Computed formation energy, band gap and mean nearest-neighbour distance for crystals of three elements

The following table gives formation energy, band gap and mean nearest-neighbour distance for 9 crystals of three elements. The values were obtained with revPBE, as implemented in Quantum ESPRESSO 7.5. Only the chemical formula is needed for the mean atomic mass, so it is not a result of the calculations.

| crystal | structure | formation energy (eV/atom) | band gap (eV) | mean atomic mass (u) | mean nearest-neighbour distance (Å) |
|---|---|---|---|---|---|
| B2AsN | P-4m2 | 0.19 | 0.000 | 28 | 1.792 |
| MgSiN2 | Pna2_1 | −1.04 | 3.976 | 20 | 1.841 |
| MgSiN2 | R-3m | −0.74 | 4.183 | 20 | 2.005 |
| LaLuO3 | P3m1 | −3.30 | 4.272 | 72 | 2.273 |
| LaYO3 | P3m1 | −3.28 | 4.090 | 55 | 2.342 |
| ZrHfC2 | P4/mmm | −0.95 | 0.000 | 73 | 2.348 |
| LiInSe2 | I-42d | −0.86 | 1.609 | 70 | 2.617 |
| CoRu2Mo | P-6m2 | 0.13 | 0.000 | 89 | 2.627 |
| LiInTe2 | I-42d | −0.67 | 1.387 | 94 | 2.826 |

As a tendency, the formation energy is lower for the crystals with a larger band gap. MgSiN2 (R-3m) does not follow this tendency: its band gap is larger than that of MgSiN2 (Pna2_1) (4.183 eV compared with 3.976 eV), yet its formation energy is higher (−0.74 eV/atom compared with −1.04 eV/atom).